Table of density and effective hole mass for crystals that contain tin

Calculations with PBE in VASP gave the density and effective hole mass shown below for 18 crystals that contain tin. The mean atomic mass is not a calculated result. It follows from the chemical formula.

| crystal | structure | density (g/cm³) | mean atomic mass (u) | hole mass (mₑ) |
|---|---|---|---|---|
| VAlSn2O8 | I-4 | 5.760 | 37 | 4.8 |
| SiGeSn2O8 | R3m | 2.694 | 39 | 2.9 |
| SnSiO4 | P-3m1 | 2.611 | 35 | 2.4 |
| HfGeSn2O8 | P2/m | 7.164 | 51 | 1.7 |
| AuSn2BiO6 | Pmm2 | 8.491 | 74 | 1.7 |
| HfSn3O8 | Immm | 7.243 | 55 | 1.6 |
| GeSn3O8 | Pmmm | 6.457 | 46 | 1.6 |
| Ca2SnPbO6 | C2/m | 6.038 | 50 | 1.6 |
| MgZn3Si2Sn2N8 | C2 | 5.322 | 39 | 1.2 |
| ZrHfSnO6 | P3m1 | 8.010 | 54 | 1.0 |
| SrLi2SnS4 | I-42m | 3.178 | 44 | 0.9 |
| CdW2SnO8 | P2 | 7.248 | 61 | 0.8 |
| Si7SnC8 | R3m | 3.818 | 26 | 0.6 |
| TaSn2BiO6 | R-3 | 7.868 | 72 | 0.6 |
| Ge2SnS3 | Cm | 4.227 | 60 | 0.5 |
| MgSnC2N4 | C2/m | 3.384 | 28 | 0.4 |
| MgSnP2 | I-42d | 3.333 | 51 | 0.3 |
| SnPb4Te5 | I4/mmm | 7.557 | 159 | 0.1 |

Of all entries, AuSn2BiO6 has the highest density (8.491 g/cm³). The lowest belongs to SnSiO4 (2.611 g/cm³). Sorting by density shows a tendency: a higher density is usually paired with a higher mean atomic mass.

The tendency does not hold for VAlSn2O8 and MgSnP2. Although VAlSn2O8 has the higher density, 5.760 g/cm³ against 3.333 g/cm³, its mean atomic mass of 37 u is lower than the 51 u of MgSnP2. MgSnP2 is less dense than VAlSn2O8 because its atoms take up more room (25.53 Å³ against 10.65 Å³ per atom). Density is mean atomic mass over volume per atom, and the volume ratio exceeds the mass ratio. GeSn3O8 also runs against the tendency. Its density is higher than that of Ge2SnS3 (6.457 g/cm³ against 4.227 g/cm³), yet its mean atomic mass is lower than that of Ge2SnS3 (46 u against 60 u). The heavier atoms of Ge2SnS3 would raise its density. Its volume per atom of 23.58 Å³, against 11.93 Å³ for GeSn3O8, lowers it by more. Density being mean atomic mass divided by volume per atom, Ge2SnS3 ends up the less dense crystal. Mean density: 3.611 g/cm³ for the 4 crystals that contain silicon, 6.140 g/cm³ for the rest.